Results for the elastic constant C11, density, elastic constant C13 and mean nearest-neighbour distance of crystals of three elements

For 6 crystals of three elements, the elastic constant C11, density, elastic constant C13 and mean nearest-neighbour distance were computed at the SOGGA level with VASP. The values are given in the table.

```
crystal  structure  C11 (GPa)  density (g/cm³)  C13 (GPa)  mean nearest-neighbour distance (Å)
LaLuO3       P-6m2        144            6.153      54.16                                 2.28
LaScO3       P-6m2        158            4.233      52.91                                 2.21
AgInTe2      I-42d         58            6.090      40.47                                 2.75
InAgSe2      I-42d         67            5.857      50.29                                 2.60
NaGaSe2      I-42d         67            4.068      25.76                                 2.52
GaAgSe2      I-42d         81            5.807      54.57                                 2.46
```

The data showed a general tendency for the elastic constant C13 to be higher where the elastic constant C11 was higher. The tendency did not hold for LaScO3 compared with GaAgSe2: with a higher elastic constant C11 (158 GPa against 81 GPa), LaScO3 had a lower elastic constant C13, 52.91 GPa against 54.57 GPa.